This entry gives the calculated maximum shift of a host atom, defect formation energy and outward shift of the neighbours for 17 point defects in crystals that contain silicon, obtained with SevenNet-l3i5 in SevenNet.

```json
[
  {"crystal": "Si5Ge3", "crystal structure": "R3m", "defect": "Ge vacancy (site 1 of 3), cell of 31 atoms", "max. shift of a host atom (Å)": 2.2, "defect formation energy (eV)": 2.1, "mean outward shift of neighbours (Å)": -0.618},
  {"crystal": "SiO2", "crystal structure": "Ima2", "defect": "O vacancy (site 3 of 3), cell of 35 atoms", "max. shift of a host atom (Å)": 0.3, "defect formation energy (eV)": 5.5, "mean outward shift of neighbours (Å)": -0.340},
  {"crystal": "WSi2", "crystal structure": "I4/mmm", "defect": "W vacancy, cell of 26 atoms", "max. shift of a host atom (Å)": 0.1, "defect formation energy (eV)": 2.9, "mean outward shift of neighbours (Å)": 0.011},
  {"crystal": "MgZnSi2N4", "crystal structure": "P2_1", "defect": "N vacancy (site 1 of 4), cell of 31 atoms", "max. shift of a host atom (Å)": 0.1, "defect formation energy (eV)": 5.5, "mean outward shift of neighbours (Å)": -0.096},
  {"crystal": "Si7Sn5", "crystal structure": "P3m1", "defect": "Si vacancy (site 2 of 7), cell of 35 atoms", "max. shift of a host atom (Å)": 0.4, "defect formation energy (eV)": 1.2, "mean outward shift of neighbours (Å)": -0.340},
  {"crystal": "Zr2SiGeO8", "crystal structure": "I-4", "defect": "O vacancy (next to 1 Si), cell of 23 atoms", "max. shift of a host atom (Å)": 0.2, "defect formation energy (eV)": 5.7, "mean outward shift of neighbours (Å)": -0.211},
  {"crystal": "Si2Ge3Sn", "crystal structure": "P3m1", "defect": "Sn vacancy (site 1 of 2), cell of 35 atoms", "max. shift of a host atom (Å)": 0.5, "defect formation energy (eV)": 1.2, "mean outward shift of neighbours (Å)": -0.482},
  {"crystal": "TiTaSi4", "crystal structure": "F222", "defect": "Ta-on-Ti antisite, cell of 36 atoms", "max. shift of a host atom (Å)": 0.0, "defect formation energy (eV)": 0.3, "mean outward shift of neighbours (Å)": 0.007},
  {"crystal": "SiGeSn", "crystal structure": "P3m1", "defect": "Ge vacancy (next to 4 Si), cell of 23 atoms", "max. shift of a host atom (Å)": 2.1, "defect formation energy (eV)": 1.3, "mean outward shift of neighbours (Å)": -0.618},
  {"crystal": "Co2SiGe", "crystal structure": "P2_1", "defect": "Co vacancy (next to 6 Co, 3 Ge and 4 Si), cell of 31 atoms", "max. shift of a host atom (Å)": 0.1, "defect formation energy (eV)": 1.0, "mean outward shift of neighbours (Å)": -0.035},
  {"crystal": "RuSi", "crystal structure": "P2_13", "defect": "Ru vacancy, cell of 31 atoms", "max. shift of a host atom (Å)": 0.1, "defect formation energy (eV)": 0.1, "mean outward shift of neighbours (Å)": -0.042},
  {"crystal": "Si2GeSnC2", "crystal structure": "P3m1", "defect": "C vacancy (next to 4 Si), cell of 23 atoms", "max. shift of a host atom (Å)": 1.4, "defect formation energy (eV)": -0.8, "mean outward shift of neighbours (Å)": -0.202},
  {"crystal": "Si3Ge3N8", "crystal structure": "C2", "defect": "Ge-on-Si antisite (site 2 of 2), cell of 28 atoms", "max. shift of a host atom (Å)": 0.1, "defect formation energy (eV)": 2.3, "mean outward shift of neighbours (Å)": 0.091},
  {"crystal": "SiGe3O8", "crystal structure": "P2/m", "defect": "Si-on-Ge antisite (site 2 of 2), cell of 48 atoms", "max. shift of a host atom (Å)": 0.1, "defect formation energy (eV)": -2.9, "mean outward shift of neighbours (Å)": -0.081},
  {"crystal": "Zr2TiPtSi4", "crystal structure": "Pm", "defect": "Zr vacancy (15-fold site), cell of 31 atoms", "max. shift of a host atom (Å)": 0.2, "defect formation energy (eV)": 3.2, "mean outward shift of neighbours (Å)": -0.032},
  {"crystal": "TiSiO4", "crystal structure": "F-43m", "defect": "Si vacancy, cell of 23 atoms", "max. shift of a host atom (Å)": 0.2, "defect formation energy (eV)": 15.4, "mean outward shift of neighbours (Å)": -0.212},
  {"crystal": "SiC", "crystal structure": "zinc blende", "defect": "Si-on-C antisite, cell of 54 atoms", "max. shift of a host atom (Å)": 0.3, "defect formation energy (eV)": 2.3, "mean outward shift of neighbours (Å)": 0.347}
]
```

A mean outward shift of the neighbours of -0.410 Å holds for the 4 crystals that contain tin, against -0.093 Å for the rest. The maximum shift of a host atom and the outward shift of the neighbours mostly run in opposite directions: a larger maximum shift of a host atom usually comes with a smaller outward shift of the neighbours. The Si-on-C antisite in SiC runs against this trend. Its maximum shift of a host atom is larger than that of the N vacancy in MgZnSi2N4 (0.3 Å against 0.1 Å), yet its outward shift of the neighbours is larger (0.347 Å against -0.096 Å).

The defects considered are neutral. Their energies take the pure elements as the reservoir for exchanged atoms.